Table of ionisation energy, electron affinity and band gap for films with (001) faces that contain oxygen

We ran HSE06@PBE calculations in GPAW for 13 films with (001) faces that contain oxygen and report their ionisation energy, electron affinity and band gap in the following table. We did not relax the structures with the same method: that step was done with r2SCAN.

```
crystal,crystal structure,film,ionisation energy (eV),electron affinity (eV),band gap (eV)
SiO2(001),C2/c,3.4 Å,9.7,3.0,6.7
ZrHfO4(001),P-42_1m,6.4 Å,7.5,1.7,5.9
CsReO4(001),I4_1/amd,11.0 Å,8.6,2.7,5.9
ZrGeO4(001),I4_1/a,7.9 Å,8.7,3.0,5.8
HfO2(001),Pbca,5.0 Å,8.5,3.5,5.0
MgSiO3(001),C2/c,7.4 Å,7.2,2.3,4.9
MgHf2O5(001),Cmcm,5.2 Å,6.7,1.9,4.8
Na2Be2O3(001),P2_1/c,7.4 Å,6.0,1.4,4.5
BaO2(001),I4/mmm,10.3 Å,5.7,1.6,4.1
Ag2CO3(001),P2_1/m,9.8 Å,7.3,4.9,2.4
In2O3(001),C2/m,19.8 Å,7.8,5.5,2.3
Sr2PdO3(001),Immm,12.7 Å,4.1,2.1,2.0
Ag4WO4(001),I4/mmm,7.3 Å,5.4,4.7,0.7
```

In most cases, the crystal with the larger band gap also has the higher ionisation energy. Against the tendency, the ionisation energy of MgHf2O5(001) is lower than that of In2O3(001) (6.7 eV against 7.8 eV), even though MgHf2O5(001) has the larger band gap (4.8 eV against 2.3 eV). SiO2(001) has the largest band gap in the table, 6.7 eV, and Ag4WO4(001) the smallest, 0.7 eV.